Calculated shear modulus and mean nearest-neighbour distance for crystals of two elements

The following table contains calculated values: the shear modulus and mean nearest-neighbour distance of 10 crystals of two elements, obtained with r2SCAN in VASP.

| crystal | structure | shear modulus (GPa) | mean nearest-neighbour distance (Å) |
|---|---|---|---|
| SiO2 | Pa-3 | 245 | 1.82 |
| YB2 | P6/mmm | 157 | 2.17 |
| Ta2Co | I4/mcm | 81 | 2.56 |
| V2Sn | I4/mmm | 77 | 2.64 |
| Nb3Si | Pm-3n | 74 | 2.64 |
| LuRu | CsCl type | 57 | 2.88 |
| Th3Y | Cu3Au type | 34 | 3.58 |
| MgAu | CsCl type | 33 | 2.83 |
| CaIn | CsCl type | 24 | 3.33 |
| BaHg | CsCl type | 15 | 3.60 |

Of the crystals listed, BaHg has the largest mean nearest-neighbour distance, 3.60 Å, and SiO2 the smallest, 1.82 Å. On the whole, the crystals with the larger mean nearest-neighbour distance are those with the lower shear modulus. An exception is LuRu. Its mean nearest-neighbour distance of 2.88 Å exceeds the 2.83 Å of MgAu, but its shear modulus, 57 GPa, is higher than that of MgAu, 33 GPa.